# Crystals that contain boron: calculated densities of states near the Fermi level

We calculated the densities of states near the Fermi level of 8 crystals that contain boron with LAK, using VASP, and collect the results in the table below. Prior to these calculations, the crystal structures were relaxed with r2SCAN. The mean atomic mass is determined by the composition and is therefore not an outcome of the calculations.

| crystal | structure | DOS within 0.2 eV of the Fermi level (states/eV per atom) | mean atomic mass (u) |
|---|---|---|---|
| Ta4BC | I422 | 0.410 | 124.44 |
| InPd6BBi | P-6 | 0.306 | 108.13 |
| Ta2WB6 | R-3m | 0.337 | 67.84 |
| Mo2B | I4/mcm | 0.607 | 67.57 |
| LaCo2B2 | I4/mmm | 0.402 | 55.68 |
| AlBSbN | Cm | 0.189 | 43.39 |
| InB4N5 | R3m | 0.164 | 22.81 |
| AlBPN | R3m | 0.139 | 20.69 |

For the majority of entries, a crystal whose mean atomic mass is higher than that of another also has a higher density of states near the Fermi level. Comparing InPd6BBi and Mo2B shows a deviation from this behaviour, since InPd6BBi combines a higher mean atomic mass (108.13 u against 67.57 u) with a density of states near the Fermi level that is lower (0.306 states/eV per atom against 0.607 states/eV per atom). A comparison of Ta2WB6 and Mo2B reveals a clear difference in density of states near the Fermi level (0.337 states/eV per atom and 0.607 states/eV per atom) despite nearly equal values of the mean atomic mass (67.84 u and 67.57 u). Among the crystals considered, Mo2B has the highest density of states near the Fermi level (0.607 states/eV per atom), whereas AlBPN has the lowest density of states near the Fermi level (0.139 states/eV per atom).